### Crystals of space group I4/mmm: calculated elastic constant C11, elastic constant C33 and mean nearest-neighbour distance

For 11 crystals of space group I4/mmm, the elastic constant C11, elastic constant C33 and mean nearest-neighbour distance were calculated with PBEsol in Quantum ESPRESSO 7.5. The results are given in the following table.

| crystal | C11 (GPa) | C33 (GPa) | mean nearest-neighbour distance (Å) |
|---|---|---|---|
| Rb2HgO2 | 36 | 80 | 2.27 |
| SrC2 | 90 | 196 | 1.75 |
| MgC2 | 103 | 371 | 1.57 |
| AuPdSn | 156 | 230 | 2.75 |
| AlO | 177 | 205 | 1.93 |
| LaRh2Si2 | 247 | 188 | 2.55 |
| NbAl3 | 259 | 285 | 2.70 |
| TaAs2 | 268 | 282 | 2.76 |
| Mg4ZnO5 | 325 | 286 | 2.10 |
| Sc3AlN4 | 408 | 432 | 2.15 |
| Ti2VCN2 | 600 | 582 | 2.07 |

Of the crystals in the table, TaAs2 has the largest mean nearest-neighbour distance, at 2.76 Å, and MgC2 has the smallest, at 1.57 Å. No clear relation between mean nearest-neighbour distance and elastic constant C33 is apparent in this table. For Mg4ZnO5 and Ti2VCN2, the mean nearest-neighbour distance differs only slightly (2.10 Å against 2.07 Å), whereas the elastic constant C33 differs markedly (286 GPa against 582 GPa).